# Calculated change in volume per atom, density of states near the Fermi level and distance to the site's neighbours for a set of point defects in crystals that contain titanium

Below are 9 point defects in crystals that contain titanium with their change in volume per atom, density of states near the Fermi level and distance to the site's neighbours. The values were calculated with PBE, using VASP.

| crystal | crystal structure | defect | change in volume (%) | DOS within 0.4 eV of the Fermi level (states/eV per atom) | mean distance to neighbours (Å) |
|---|---|---|---|---|---|
| Ti2C | Fd-3m | 25% B | 2.130 | 0.62 | 2.165 |
| ZrTi5N6 | P-3m1 | 5.56% B | 1.033 | 0.40 | 2.210 |
| Ti2CN | Imm2 | 25% O | 0.112 | 0.63 | 2.231 |
| TiNb3N4 | P-6m2 | 25% C | 1.493 | 0.53 | 2.232 |
| TiSiN2 | R-3m | Mo-doped, cell of 28 atoms | 0.552 | 0.26 | 2.247 |
| TiSi2 | Fddd | 4.17% Ga | 0.689 | 0.39 | 2.707 |
| ZrTiSi4 | P2_1/m | Ta-doped, cell of 24 atoms | -1.706 | 0.32 | 2.755 |
| TiNbSi4 | F222 | 25% Zr | 1.977 | 0.29 | 2.904 |
| HfTi3Si8 | Amm2 | 12.5% In | 5.654 | 0.31 | 2.912 |

In most cases, the crystal with the larger distance to the site's neighbours has the lower density of states near the Fermi level. Ta-doped ZrTiSi4 and Mo-doped TiSiN2 go against this. The distance to the site's neighbours of Ta-doped ZrTiSi4 is larger (2.755 Å against 2.247 Å), but its density of states near the Fermi level is higher (0.32 states/eV per atom against 0.26 states/eV per atom). With distances to the site's neighbours of 2.231 Å and 2.247 Å, Ti2CN with 25% O and Mo-doped TiSiN2 are close in distance to the site's neighbours, yet their densities of states near the Fermi level of 0.63 states/eV per atom and 0.26 states/eV per atom are not. Ti2CN with 25% O has the highest density of states near the Fermi level in the table (0.63 states/eV per atom). The lowest density of states near the Fermi level belongs to Mo-doped TiSiN2 (0.26 states/eV per atom).